The table below lists the substitution energy and distance to the site's neighbours of 10 point defects in crystals that contain germanium, all calculated with PBE in GPAW 26.7.0.

```
crystal   crystal structure                             defect  substitution energy (eV)  mean distance to neighbours (Å)
Si5Ge7                 P3m1          P-doped, cell of 36 atoms                       0.3                           2.4225
Si2Ge5Sn               P3m1         Sb-doped, cell of 32 atoms                       0.4                           2.6423
SiGe                  P-6m2         In-doped, cell of 36 atoms                       0.9                           2.5778
VGe3                  Pm-3n         Al-doped, cell of 32 atoms                      −0.6                           2.9383
GeSiC2                P-4m2         Sb-doped, cell of 32 atoms                       2.8                           2.1004
Ge                     Ia-3          B-doped, cell of 32 atoms                       1.0                           2.1494
GeSe                      –  Cl-doped, sheet, cell of 32 atoms                       0.6                           2.6805
Si14GePb              P-42m         In-doped, cell of 32 atoms                       0.7                           2.5897
Si3Ge3C2                R3m         Sb-doped, cell of 32 atoms                       1.0                           2.4581
GeBi2Te4                  –  Br-doped, sheet, cell of 28 atoms                      −0.1                           3.1115
```

Now compare distance to the site's neighbours with substitution energy. On the whole, the crystals with a larger distance to the site's neighbours are the ones whose substitution energy is lower. An exception appears with In-doped Si14GePb and P-doped Si5Ge7. Although In-doped Si14GePb has the larger distance to the site's neighbours (2.5897 Å against 2.4225 Å), its substitution energy of 0.7 eV is higher than the 0.3 eV of P-doped Si5Ge7.